The table below lists the work function and density of states near the Fermi level of 9 films with (100) faces, all calculated with PBE in GPAW 26.7.0. The geometries come from an earlier relaxation with LDA.

| crystal | crystal structure | film | work function (eV) | DOS within 0.2 eV of the Fermi level (states/eV per atom) |
|---|---|---|---|---|
| TiIrO4(100) | Cmmm | 9.5 Å | 5.8 | 0.58 |
| Bi2TeO2(100) | I4/mmm | 5.9 Å | 3.7 | 0.18 |
| Pt2SiGe(100) | Pmn2_1 | 3.6 Å | 4.8 | 0.50 |
| Nb2W3Mo2(100) | C2/m | 9.9 Å | 3.8 | 0.76 |
| V5Se2O8(100) | – | 11 Å, Se at the surface | 4.9 | 0.44 |
| W3Mo2(100) | C2/m | 6.4 Å | 4.3 | 0.97 |
| Mn2Fe3(100) | – | 10 Å, Mn at the surface | 4.4 | 1.60 |
| YAg2(100) | I4/mmm | 5.4 Å | 3.6 | 0.81 |
| TiTaAl4(100) | P2/m | 6.0 Å | 4.2 | 0.56 |

The density of states near the Fermi level ranges from 0.18 states/eV per atom for Bi2TeO2(100) up to 1.60 states/eV per atom for Mn2Fe3(100). For these crystals, the density of states near the Fermi level and the work function seem to vary independently of each other. Taking the 3 crystals that contain oxygen on their own gives a mean density of states near the Fermi level of 0.40 states/eV per atom, while the rest of the table averages 0.87 states/eV per atom.